This entry records the band gap, Poisson's ratio and birefringence of 6 crystals of four elements. The values came from PBEsol calculations run in Quantum ESPRESSO.

| crystal | structure | band gap (eV) | Poisson's ratio | birefringence, extraordinary less ordinary index |
|---|---|---|---|---|
| BaYSe2F | P4/mmm | 1.435 | 0.27 | -0.39 |
| Mg2GaAgSe4 | I-42m | 1.328 | 0.36 | -0.07 |
| Zn2GaPN4 | I-4 | 2.455 | 0.27 | -0.01 |
| K2MgZnF6 | Fm-3m | 5.588 | 0.27 | 0.00 |
| MgZnAl4Te8 | F-43m | 0.592 | 0.32 | 0.00 |
| SrCaOsH6 | F-43m | 2.508 | 0.24 | 0.00 |

- Mg2GaAgSe4 came out with the highest Poisson's ratio (0.36), while SrCaOsH6 had the lowest Poisson's ratio (0.24).
- The table showed a tendency for the band gap to be smaller in crystals whose Poisson's ratio was higher.
- Against this tendency, the band gap of Mg2GaAgSe4 (1.328 eV) was larger than that of MgZnAl4Te8 (0.592 eV), even though Mg2GaAgSe4 had the higher Poisson's ratio (0.36 against 0.32).
- Averaged over the 3 crystals that contain magnesium, the Poisson's ratio was 0.32, against 0.26 for the rest.

With PBEsol, calculated band gaps usually came out smaller than measured values.